# Calculated effective electron mass, formation energy and effective hole mass across crystals of three elements

We calculated the effective electron mass, formation energy and effective hole mass of 11 crystals of three elements. The method was PBEsol, and the program was VASP. The results fill the table below. The mean atomic mass is not a calculated result. It follows directly from each formula.

| crystal | structure | electron mass (mₑ) | formation energy (eV/atom) | hole mass (mₑ) | mean atomic mass (u) |
|---|---|---|---|---|---|
| B3Sb2As | I-4m2 | 0.308 | 0.29 | 0.21 | 58.5 |
| InAlSb2 | I-42d | 0.037 | −0.09 | 0.09 | 96.3 |
| AlIn2P3 | Cc | 0.144 | −0.33 | 0.27 | 58.3 |
| ZnCd6S7 | Cm | 0.119 | −0.64 | 0.29 | 68.9 |
| KAgO2 | P2_1/c | 1.002 | −0.68 | 1.47 | 44.7 |
| NaLiS2 | P-3m1 | 0.500 | −0.87 | 1.43 | 23.5 |
| Mg5SeS4 | Imm2 | 0.237 | −1.37 | 0.77 | 32.9 |
| Rb4HCl3 | P4/mmm | 0.501 | −1.52 | 1.86 | 56.2 |
| AlBi3O6 | Imm2 | 0.751 | −1.60 | 0.86 | 75.0 |
| V2Cd2O7 | C2/m | 1.448 | −2.01 | 1.97 | 39.9 |
| HfSnO4 | P4/mmm | 0.223 | −2.55 | 0.90 | 60.2 |

At the top for formation energy stands B3Sb2As, with 0.29 eV/atom. At the bottom stands HfSnO4, with −2.55 eV/atom. As a rule, the effective hole mass goes down as the formation energy goes up. It is a tendency, not a law.

The tendency does not hold for KAgO2 and AlBi3O6. With −0.68 eV/atom against −1.60 eV/atom, KAgO2 has the higher formation energy, but with 1.47 mₑ against 0.86 mₑ, its effective hole mass is larger. Split the table in two. The 4 crystals that contain oxygen average −1.71 eV/atom in formation energy, the rest −0.65 eV/atom.